## Computed minimum direct gaps for crystals that contain silicon

The following table gives minimum direct gaps for 13 crystals that contain silicon. The values were obtained from r2SCAN calculations performed with GPAW. The crystal structures had been relaxed beforehand with PBEsol. The mean atomic mass requires no calculation beyond the formula and is given for reference.

| crystal | structure | mean atomic mass (u) | minimum direct gap (eV) |
|---|---|---|---|
| Ru4SiGe3 | R3 | 81.3 | 0.33 |
| Li2HgSiTeSe3 | Cm | 75.9 | 1.51 |
| Si4GePb | Imm2 | 65.4 | 0.22 |
| SiGe3 | P6_3mc | 61.5 | 0.53 |
| Si2Sn | I4_1/amd | 58.3 | 0.23 |
| HfSiC2 | R3m | 57.6 | 1.57 |
| Si5Ge3 | P-4m2 | 44.8 | 0.83 |
| SiSnC2 | R3m | 42.7 | 2.53 |
| SiSnC2 | P-4m2 | 42.7 | 2.38 |
| Si3Ge | Pmn2_1 | 39.2 | 0.84 |
| TiSiO4 | F-43m | 23.3 | 4.83 |
| Mg4SiGeO8 | F-43m | 23.3 | 4.77 |
| Si3N4 | Fd-3m | 20.0 | 4.05 |

Among the crystals listed, TiSiO4 has the largest minimum direct gap (4.83 eV) and Si4GePb the smallest (0.22 eV). In general, the minimum direct gap is smaller where the mean atomic mass is higher, although the trend is not strict. The tendency does not hold for Li2HgSiTeSe3 and Si2Sn. Although Li2HgSiTeSe3 has a higher mean atomic mass (75.9 u, against 58.3 u for Si2Sn), its minimum direct gap of 1.51 eV is larger than the 0.23 eV of Si2Sn. A further exception concerns Ru4SiGe3 and Si4GePb. Ru4SiGe3 has the higher mean atomic mass (81.3 u against 65.4 u), yet its minimum direct gap (0.33 eV) is larger than that of Si4GePb (0.22 eV).